### Calculated work function and density of states near the Fermi level of films that contain nitrogen

The data set covers 8 films that contain nitrogen. For each of them the work function and density of states near the Fermi level were calculated in SIESTA with revPBE, and the results are listed in the table. The calculations start from crystal structures that had previously been relaxed with PBE.

| crystal | crystal structure | film | work function (eV) | DOS within 0.2 eV of the Fermi level (states/eV per atom) |
|---|---|---|---|---|
| HfN(001) | rock salt | 13.6 Å | 1.833 | 0.259 |
| HfTi2CN2(110) | I4/mmm | 4.4 Å | 2.437 | 0.458 |
| ZrMoN2(11-20) | P-6m2 | 3.7 Å | 2.590 | 0.658 |
| ZrTiN2(100) | Pmmn | 6.2 Å | 2.600 | 0.463 |
| ZrHfN2(010) | C2/m | 8.1 Å | 2.621 | 0.559 |
| ZrTi7N4(010) | Amm2 | 7.0 Å | 2.792 | 0.889 |
| VMnN2(11-20) | R-3m | 7.2 Å | 3.768 | 0.645 |
| WN(11-20) | WC type | 4.3 Å | 4.012 | 0.679 |

Looking at the work function and the density of states near the Fermi level side by side, the two tend to increase together: a larger work function mostly comes with a higher density of states near the Fermi level. Set against ZrMoN2(11-20), ZrHfN2(010) breaks the pattern: with 2.621 eV its work function is larger than the 2.590 eV of ZrMoN2(11-20), but with 0.559 states/eV per atom its density of states near the Fermi level is lower than the 0.658 states/eV per atom of ZrMoN2(11-20). For the 3 crystals that contain hafnium, the mean work function comes to 2.297 eV, against 3.152 eV for the other entries. Among the crystals listed, the largest work function belongs to WN(11-20) (4.012 eV) and the smallest work function to HfN(001) (1.833 eV).